### The maximum gap near the Fermi level and change in volume per atom of selenium-doped crystals, calculated

Listed below are 15 selenium-doped crystals with their maximum gap near the Fermi level and change in volume per atom. All values were calculated with LDA, using VASP 6.6.1.

```json
[
  {"crystal": "Cs4BrCl3", "crystal structure": "Pmmm", "defect": "Se-doped, cell of 32 atoms", "max. gap near the Fermi level (eV)": 3.506, "change in volume (%)": 0.05},
  {"crystal": "SiO2", "crystal structure": "P4_2/mnm", "defect": "Se-doped, cell of 24 atoms", "max. gap near the Fermi level (eV)": 3.035, "change in volume (%)": 5.75},
  {"crystal": "MgS", "crystal structure": "rock salt", "defect": "Se-doped, cell of 32 atoms", "max. gap near the Fermi level (eV)": 2.572, "change in volume (%)": 1.08},
  {"crystal": "Al4AsP3", "crystal structure": "Pm", "defect": "Se-doped, cell of 32 atoms", "max. gap near the Fermi level (eV)": 1.532, "change in volume (%)": 0.80},
  {"crystal": "Al2AsP", "crystal structure": "R3m", "defect": "Se-doped, +1.5% biaxial strain in the (0001) plane, cell of 28 atoms", "max. gap near the Fermi level (eV)": 1.233, "change in volume (%)": -0.63},
  {"crystal": "ZnTe", "crystal structure": "zinc blende", "defect": "Se-doped, cell of 32 atoms", "max. gap near the Fermi level (eV)": 1.229, "change in volume (%)": -1.28},
  {"crystal": "AlInAsP", "crystal structure": "R3m", "defect": "Se-doped, cell of 28 atoms", "max. gap near the Fermi level (eV)": 1.111, "change in volume (%)": 0.53},
  {"crystal": "GeN2", "crystal structure": "Pa-3", "defect": "Se-doped, cell of 24 atoms", "max. gap near the Fermi level (eV)": 1.092, "change in volume (%)": 10.41},
  {"crystal": "FeS2", "crystal structure": "Pnnm", "defect": "Se-doped, cell of 24 atoms", "max. gap near the Fermi level (eV)": 0.785, "change in volume (%)": 1.39},
  {"crystal": "Ga2AsP", "crystal structure": "Pm", "defect": "Se-doped, cell of 24 atoms", "max. gap near the Fermi level (eV)": 0.705, "change in volume (%)": 1.32},
  {"crystal": "Ga3As2P", "crystal structure": "P3m1", "defect": "Se-doped, cell of 36 atoms", "max. gap near the Fermi level (eV)": 0.683, "change in volume (%)": 1.36},
  {"crystal": "Mg2C", "crystal structure": "antifluorite", "defect": "Se-doped, cell of 48 atoms", "max. gap near the Fermi level (eV)": 0.534, "change in volume (%)": 2.34},
  {"crystal": "HfPtSn2S8", "crystal structure": "P3m1", "defect": "Se-doped, cell of 36 atoms", "max. gap near the Fermi level (eV)": 0.476, "change in volume (%)": 0.63},
  {"crystal": "IrSbS", "crystal structure": "Pmn2_1", "defect": "Se-doped, cell of 24 atoms", "max. gap near the Fermi level (eV)": 0.411, "change in volume (%)": 1.05},
  {"crystal": "Al2BiSb", "crystal structure": "R3m", "defect": "Se-doped, cell of 28 atoms", "max. gap near the Fermi level (eV)": 0.328, "change in volume (%)": -0.60}
]
```

The maximum gap near the Fermi level and the change in volume per atom appear unrelated across this table. Se-doped Cs4BrCl3 has the largest maximum gap near the Fermi level in the table, at 3.506 eV, and Se-doped Al2BiSb the smallest, at 0.328 eV.